## Calculated band gaps for crystals with the cubic perovskite structure

For 10 crystals with the cubic perovskite structure I give here the band gaps. The values come from my own calculations with PBEsol, run in FLEUR MaX-R8.1. Before these calculations I relaxed the crystal structures with a different method, r2SCAN. Unlike the other columns, the mean atomic mass comes from the formula and not from any calculation.

| crystal | band gap (eV) | mean atomic mass (u) |
|---|---|---|
| NaPbI3 | 1.3 | 122.2 |
| RuBiO3 | 0.0 | 71.6 |
| HfCdO3 | 0.0 | 67.8 |
| SrHfO3 | 3.7 | 62.8 |
| CsCdF3 | 3.2 | 60.5 |
| AgNbO3 | 1.4 | 49.8 |
| SrZrO3 | 3.3 | 45.4 |
| SrTiO3 | 1.8 | 36.7 |
| KZnF3 | 3.7 | 32.3 |
| KMgF3 | 7.2 | 24.1 |

In the series SrTiO3 1.8 eV, SrZrO3 3.3 eV, SrHfO3 3.7 eV a single element is replaced by the next one down its group each time, and each replacement raises the band gap. On the whole, the band gap is smaller where the mean atomic mass is higher.

The tendency does not hold for SrHfO3 and SrTiO3: with 62.8 u the mean atomic mass of SrHfO3 is higher than the 36.7 u of SrTiO3, while the band gap of SrHfO3, 3.7 eV, is larger than that of SrTiO3, 1.8 eV. I compared the 3 crystals that contain fluorine with the remainder. Their mean band gap is 4.7 eV, that of the others 1.6 eV.